Crystals that contain silicon: calculated bulk modulus, shear modulus and formation energy

We calculated bulk modulus, shear modulus and formation energy for 7 crystals that contain silicon. The method was PBE, and the program was CP2K.

\begin{tabular}{lrrr}
\hline
crystal & bulk modulus (GPa) & shear modulus (GPa) & formation energy (eV/atom) \\
\hline
SrSi2 (CdI2 type) & 55.85 & 35.78 & -0.32 \\
SrSi2 (I4\_1/amd) & 54.67 & 37.54 & -0.31 \\
Rb2PtSi2 (P-3m1) & 21.12 & 8.07 & -0.02 \\
SiO2 (C222\_1) & 23.05 & 27.22 & -2.64 \\
Pt2SiGe (P2\_1/m) & 152.47 & 61.42 & -0.55 \\
TiVSi2 (Pmmm) & 150.18 & 56.58 & -0.42 \\
VWSi2 (Pmmm) & 199.16 & 87.32 & -0.07 \\
\hline
\end{tabular}

The shear modulus ranges from 8.07 GPa for Rb2PtSi2 to 87.32 GPa for VWSi2. Sorting by the bulk modulus roughly sorts the crystals by the shear modulus as well, in the same direction. The tendency does not hold for SrSi2 (CdI2 type) and SrSi2 (I4_1/amd). SrSi2 (CdI2 type) has a higher bulk modulus (55.85 GPa vs. 54.67 GPa). Its shear modulus is nonetheless lower (35.78 GPa vs. 37.54 GPa).